The table below gives effective electron mass and volume per atom for 17 crystals of space group P4/mmm that contain chlorine, calculated with PBEsol using GPAW.

```
crystal,electron mass (mₑ),volume per atom (Å³)
NaAgCl2,0.3,20.756
Cs2LiGaCl6,0.6,25.944
RbAg3IBrCl2,0.2,26.951
Cs2NaGaCl6,0.6,27.447
CsRbGe2Cl6,0.1,28.203
LiTl2BiCl6,0.2,28.759
CsCdBrCl2,0.2,29.655
Cs4TiSnCl12,3.2,29.844
CsCdBr2Cl,0.2,31.245
CsRbSn2Cl6,0.1,33.378
CsRbPb2Cl6,0.2,35.136
Cs2SnPbBrCl5,0.2,35.230
CsPbBrCl2,0.2,37.118
CsPbBr2Cl,0.2,38.651
CsCuICl,0.3,38.663
CsNaICl,0.4,42.667
CsKICl,0.4,45.197
```

The largest volume per atom here is that of CsKICl, 45.197 Å³, and the smallest is that of NaAgCl2, 20.756 Å³. Sorting by volume per atom does not put the crystals in any recognisable order of effective electron mass.